Calculated mean nearest-neighbour distance, formation energy and density of crystals of space group R-3m

For 8 crystals of space group R-3m, the mean nearest-neighbour distance, formation energy and density were computed with PET-OMAD-S, using UPET. The results are given in the table. Unlike the other columns, the mean atomic mass follows from the chemical formula and needs no calculation. Whether all of these crystals can be made is not something these calculations show, and some of them exist only on paper.

| crystal | mean atomic mass (u) | mean nearest-neighbour distance (Å) | formation energy (eV/atom) | density (g/cm³) |
|---|---|---|---|---|
| In2TeC | 92.31 | 2.5878 | 0.6125 | 7.70 |
| ZrCdH6 | 26.21 | 1.9679 | −0.0416 | 5.91 |
| LaAlH6 | 21.49 | 1.8194 | −0.1991 | 3.75 |
| Hf3Al4C6 | 55.04 | 2.1089 | −0.5143 | 7.75 |
| Zr2AlRh4Bi | 103.76 | 2.6287 | −0.7575 | 10.30 |
| Zr2AlRh4As | 87.00 | 2.6303 | −0.7998 | 9.31 |
| Zr2AlRh4Sb | 92.85 | 2.6343 | −0.8354 | 9.54 |
| Hf3Ge3N8 | 61.82 | 1.9694 | −0.8418 | 8.85 |

Looking at the formation energy column, the largest value is 0.6125 eV/atom for In2TeC and the smallest is −0.8418 eV/atom for Hf3Ge3N8. The formation energy and the density tend to move in opposite directions here: a higher formation energy usually comes with a lower density. The trend does not hold for Zr2AlRh4Bi and Hf3Ge3N8. The formation energy is −0.7575 eV/atom for Zr2AlRh4Bi and −0.8418 eV/atom for Hf3Ge3N8, while the density is 10.30 g/cm³ and 8.85 g/cm³ respectively, so the density of Zr2AlRh4Bi is higher. Another exception is found for In2TeC and LaAlH6. With 0.6125 eV/atom, In2TeC has a higher formation energy than LaAlH6 with −0.1991 eV/atom, while the density of In2TeC (7.70 g/cm³) is higher than that of LaAlH6 (3.75 g/cm³). Down the group, the formation energy shows no steady trend: Zr2AlRh4As −0.7998 eV/atom, Zr2AlRh4Sb −0.8354 eV/atom, Zr2AlRh4Bi −0.7575 eV/atom. The 3 crystals that contain rhodium have a mean formation energy of −0.7976 eV/atom, compared with −0.1969 eV/atom for the others.